Calculated values (PBEsol, VASP) of the Drude plasma energy, product of resistivity and mean free path and maximum atomic spin moment for 11 crystals of two elements follow. No calculation lies behind the mean atomic mass. The formula fixes it.

| crystal | structure | mean atomic mass (u) | Drude plasma energy (eV) | resistivity × mean free path (×10⁻¹⁶ Ω m²) | max. spin moment of an atom (μB) |
|---|---|---|---|---|---|
| FeNi3 | Cu3Au type | 58 | 5.907 | 8.386 | 2.8 |
| Ni2Pt | Immm | 104 | 6.305 | 5.171 | 0.7 |
| Co3Au | Cu3Au type | 93 | 6.712 | 6.215 | 1.7 |
| Co3Ir | P4/mmm | 92 | 6.203 | 4.983 | 1.7 |
| Ni3Pt | Imm2 | 93 | 5.294 | 6.017 | 0.7 |
| NbFe | CsCl type | 74 | 6.179 | 6.302 | 1.1 |
| NiRh2 | P-3m1 | 88 | 7.730 | 3.977 | 0.4 |
| Mn2Sn | P6_3/mmc | 76 | 3.855 | 13.818 | 3.0 |
| NiPt | Pmmn | 127 | 6.094 | 5.822 | 0.7 |
| CoRu2 | P-3m1 | 87 | 6.699 | 5.727 | 1.4 |
| MnIr | CsCl type | 124 | 5.479 | 7.880 | 3.3 |

On the whole, sorting by product of resistivity and mean free path also sorts by maximum atomic spin moment, with some departures. Compare Ni3Pt with Co3Ir: product of resistivity and mean free path 6.017 ×10⁻¹⁶ Ω m² against 4.983 ×10⁻¹⁶ Ω m², maximum atomic spin moment 0.7 μB against 1.7 μB. The product of resistivity and mean free path of Ni3Pt is larger, yet its maximum atomic spin moment is smaller. The mean maximum atomic spin moment is 0.7 μB among the 3 crystals that contain platinum and 1.9 μB among the rest.